### A survey of elastic constant C44, Young's modulus and elastic constant C11 in crystals that contain selenium

Calculations with PET-OMAD-S+D3(BJ) in UPET supplied the elastic constant C44, Young's modulus and elastic constant C11 for the 13 crystals that contain selenium listed here.

| crystal | structure | C44 (GPa) | Young's modulus (GPa) | C11 (GPa) |
|---|---|---|---|---|
| Be2SeS | I-42d | 75.53 | 145 | 143.4 |
| Mg5TeSe4 | I4/m | 37.53 | 107 | 131.6 |
| Zn7Se3S4 | R3m | 26.36 | 82 | 125.5 |
| InAs3Se3S3 | R3m | 26.93 | 68 | 104.5 |
| AsPTe2Se | R3m | 32.58 | 66 | 98.8 |
| Zn3Te2Se | P3m1 | 20.43 | 66 | 93.8 |
| Zn4CdTe2Se3 | R3m | 17.76 | 56 | 87.7 |
| ZnCdSe2 | P3m1 | 16.35 | 51 | 82.5 |
| ZnHgSe2 | P3m1 | 16.45 | 50 | 80.2 |
| Al2Ga2Te2SeS | P3m1 | 11.02 | 49 | 82.2 |
| Cd4SeS3 | P3m1 | 12.08 | 40 | 83.7 |
| Cd6TeSe3S2 | P3m1 | 12.17 | 38 | 75.0 |
| Cd5Te2Se2S | R3m | 10.51 | 37 | 75.2 |

A higher elastic constant C44 usually goes along with a higher Young's modulus, although the pattern is not strict. One departure from the rule concerns AsPTe2Se and Zn7Se3S4. Although AsPTe2Se has the higher elastic constant C44 (32.58 GPa, compared with 26.36 GPa), its Young's modulus of 66 GPa is lower than the 82 GPa of Zn7Se3S4. Those 5 crystals that contain cadmium average 13.77 GPa in elastic constant C44, while the remaining ones average 30.85 GPa. The highest elastic constant C44 in the table belongs to Be2SeS (75.53 GPa), the lowest to Cd5Te2Se2S (10.51 GPa).